# Effective electron mass and effective hole mass computed for crystals that contain aluminium

This file covers 12 crystals that contain aluminium. Their effective electron mass and effective hole mass are results of calculations with PBEsol in CP2K, not measured values. The column of mean atomic mass is computed from composition, not from the calculations.

```
crystal,structure,electron mass (mₑ),hole mass (mₑ),mean atomic mass (u)
YSc3Al3In2N9,P31m,0.49,0.76,36.69
Sc4AlGaN6,C2/m,0.33,0.43,30.05
YAl4BN6,P3m1,0.40,0.91,24.31
Al3GaO6,R3,0.37,1.85,24.67
AlGa4Sb5,I-4,0.02,0.05,91.47
AlGaIn2S6,R3,0.10,0.63,51.87
Sc2AlInO6,R3,0.49,1.60,32.77
LuSc2AlO6,P-6m2,0.59,1.20,38.79
AlBN2,P3m1,0.49,0.81,16.45
GaAlP2,R3m,0.31,0.25,39.66
Al5SbAs4,R3m,0.10,0.25,55.64
AlInS3,P6_3/mmc,0.13,0.82,47.60
```

Values of the effective hole mass lie between 0.05 mₑ, for AlGa4Sb5, and 1.85 mₑ, for Al3GaO6. The effective hole mass and the effective electron mass broadly increase together: where the effective hole mass is larger, the effective electron mass is usually larger. Al3GaO6 and YSc3Al3In2N9 run against the tendency: with an effective hole mass of 1.85 mₑ against 0.76 mₑ, Al3GaO6 has the larger effective hole mass, whereas its effective electron mass, 0.37 mₑ against 0.49 mₑ, is smaller. A second departure from the tendency appears in the comparison of AlGaIn2S6 with GaAlP2. Here AlGaIn2S6 has the larger effective hole mass (0.63 mₑ versus 0.25 mₑ), whereas its effective electron mass, 0.10 mₑ, is smaller than the 0.31 mₑ computed for GaAlP2.